Crystals of space group I-42d that contain tellurium: Debye temperature, entropy at 298 K, lattice parameter c and elastic constant C12

The table lists Debye temperature, entropy at 298 K, lattice parameter c and elastic constant C12 for 11 crystals of space group I-42d that contain tellurium. All values are calculated with PET-OMAD-S in UPET 0.3.1.

```
crystal  elastic Debye temperature (K)  entropy at 298 K (J/(K·mol of atoms))  c (Å)  C12 (GPa)
Be2TeSe                          368.6                                   24.6  10.72       46.4
CuBTe2                           301.8                                   31.0  10.61       58.6
LiAlTe2                          178.0                                   35.7  11.81       20.0
LiGaTe2                          169.2                                   38.5  11.87       19.1
LiInTe2                          164.0                                   40.8  12.60       21.1
GaCuTe2                          214.9                                   41.0  11.98       44.4
AlAgTe2                          187.4                                   41.8  12.10       40.7
InCuTe2                          186.9                                   44.0  12.42       41.2
GaAgTe2                          183.0                                   44.5  12.15       39.3
Cd2TeSe                          162.7                                   46.0  12.55       39.9
AgInTe2                          170.1                                   47.1  12.77       33.6
```

Crystals with a higher Debye temperature mostly have a higher elastic constant C12. LiAlTe2 and Cd2TeSe go against this. LiAlTe2 has the higher Debye temperature (178.0 K against 162.7 K) but a lower elastic constant C12 (20.0 GPa against 39.9 GPa). Debye temperature hardly separates LiInTe2 and Cd2TeSe (164.0 K, 162.7 K), but elastic constant C12 does (21.1 GPa, 39.9 GPa). With one element replaced down its group (LiAlTe2 20.0 GPa, LiGaTe2 19.1 GPa, LiInTe2 21.1 GPa), elastic constant C12 does not change in one direction.